Formation energies of crystals that contain zirconium

We calculated the formation energies of 7 crystals that contain zirconium with PBEsol, using Quantum ESPRESSO 7.5. The results are shown in the table below. The mean atomic mass is given for reference. It follows from the formula and is not something the calculations produce.

```
crystal,structure,mean atomic mass (u),formation energy (eV/atom)
Zr2Hf2SiGe3O16,P-4m2,43,-2.79
ZrMoO4,P2_1,42,-2.59
Zr4Hf3N7,C2/m,71,-1.97
Zr2HfN3,P6_3/mmc,67,-1.93
ZrHf5AlGaN2,Cm,111,-1.10
CsZr2As2,I4/mmm,93,-0.71
Zr2Rh,I4/mcm,95,-0.57
```

As a rule, crystals with a higher mean atomic mass also have a higher formation energy, though the rule does not hold in every case. We can see an exception when we compare Zr2Hf2SiGe3O16 with ZrMoO4. Zr2Hf2SiGe3O16 has the higher mean atomic mass (43 u against 42 u), and yet its formation energy of -2.79 eV/atom is lower than the -2.59 eV/atom of ZrMoO4. Of all the crystals in the table, Zr2Rh has the highest formation energy, at -0.57 eV/atom, and Zr2Hf2SiGe3O16 has the lowest formation energy, at -2.79 eV/atom.